## The densities of states near the Fermi level of crystals that contain tin

For 10 crystals that contain tin, we calculated the densities of states near the Fermi level with RPBE, using SIESTA, and gathered the results in the table. The mean atomic mass is not a calculated result. It follows directly from each crystal's formula.

| crystal | structure | DOS within 0.2 eV of the Fermi level (states/eV per atom) | mean atomic mass (u) |
|---|---|---|---|
| Ni2AgSn | F-43m | 0.7 | 85.99 |
| SnGeSiC | P3m1 | 0.1 | 57.86 |
| Sn2O | CdI2 type | 0.5 | 84.47 |
| Li2AgSn | F-43m | 0.3 | 60.12 |
| SnBi | Cmce | 0.6 | 163.84 |
| La2CdSn | Amm2 | 1.3 | 127.23 |
| CuAg2Sn | P3m1 | 0.4 | 99.50 |
| SnSb7 | R-3 | 0.5 | 121.38 |
| CuAg2Sn | Pmmn | 0.3 | 99.50 |
| Ni3IrSn4 | R3m | 0.5 | 105.39 |

Here mean atomic mass and density of states near the Fermi level go hand in hand. Where the mean atomic mass is higher, the density of states near the Fermi level is usually higher too. Compare SnSb7 with Ni2AgSn. SnSb7 has a higher mean atomic mass, 121.38 u against 85.99 u, and still its density of states near the Fermi level, at 0.5 states/eV per atom, is lower than that of Ni2AgSn, at 0.7 states/eV per atom. Of all the crystals here, La2CdSn has the highest density of states near the Fermi level (1.3 states/eV per atom) and SnGeSiC the lowest (0.1 states/eV per atom).